**Minimum direct gap, electron affinity and ionisation energy of films with (001) faces**

The table lists the minimum direct gap, electron affinity and ionisation energy of 11 films with (001) faces. All values were calculated with PBEsol in VASP.

```
crystal       crystal structure                     film  minimum direct gap (eV)  electron affinity (eV)  ionisation energy (eV)
PbSe(001)                     –   9 Å, Pb at the surface                     0.77                   3.816                     4.6
Si(001)                 diamond         16.3 Å, H-capped                     0.80                   4.038                     4.8
WPbS4(001)               I4_1/a                   11.6 Å                     0.93                   5.199                     6.1
MgZnO2(001)                   –   8 Å, Zn at the surface                     2.57                   3.676                     5.0
LiNbO3(001)                C2/c                    9.8 Å                     2.79                   3.497                     6.3
TaAlO4(001)                   –   10 Å, O at the surface                     2.97                   3.853                     6.8
ZrO2(001)                     –   8 Å, Zr at the surface                     3.05                   2.170                     5.2
LiAgCl2(001)                  –  11 Å, Li at the surface                     3.27                   3.307                     5.2
HfGeO4(001)              I4_1/a                   10.4 Å                     3.92                   3.848                     7.6
SrWO4(001)               I4_1/a                    8.9 Å                     4.43                   2.820                     7.3
MgF2(001)                rutile                    4.6 Å                     5.74                   1.837                     7.5
```

Among these crystals, HfGeO4(001) has the highest ionisation energy (7.6 eV) and PbSe(001) the lowest ionisation energy (4.6 eV). Where the minimum direct gap is larger, the ionisation energy is mostly higher too. LiAgCl2(001) and LiNbO3(001) go against this. Although LiAgCl2(001) has the larger minimum direct gap of the two (3.27 eV and 2.79 eV), its ionisation energy of 5.2 eV is lower than the 6.3 eV of LiNbO3(001).